The following table gives calculated band gaps for 14 crystals that contain lead. The calculations used r2SCAN+D3(BJ) and were carried out with GPAW. All calculations start from structures previously relaxed with PBE+D3(BJ). The mean atomic mass is determined by the formula and is therefore independent of the method used.

```
crystal,structure,band gap (eV),mean atomic mass (u)
SnPbI6,R3,0.8,136
GePbAsP,R3m,0.5,96
SnPbAs2,R3m,0.4,119
Sn3PbO4,I4mm,0.4,78
HgPbSe2,R3m,0.7,141
Mg2SnPbO4,I4mm,1.6,55
MgSn2PbO4,I4mm,2.1,67
SrPbAsI,Pmm2,0.4,124
BePbN2,P-6m2,0.0,61
Mg3PbO4,I4mm,2.9,43
ZnPbTe2,P6_3mc,0.6,132
SrPbPI,Pmm2,0.3,113
SnPbP2,R3m,0.6,97
CdPb3O4,P4mm,1.7,100
```

The band gap does not follow the mean atomic mass in any evident way within this set. For the 3 crystals that contain magnesium, the band gap averages 2.2 eV. The other crystals average 0.6 eV.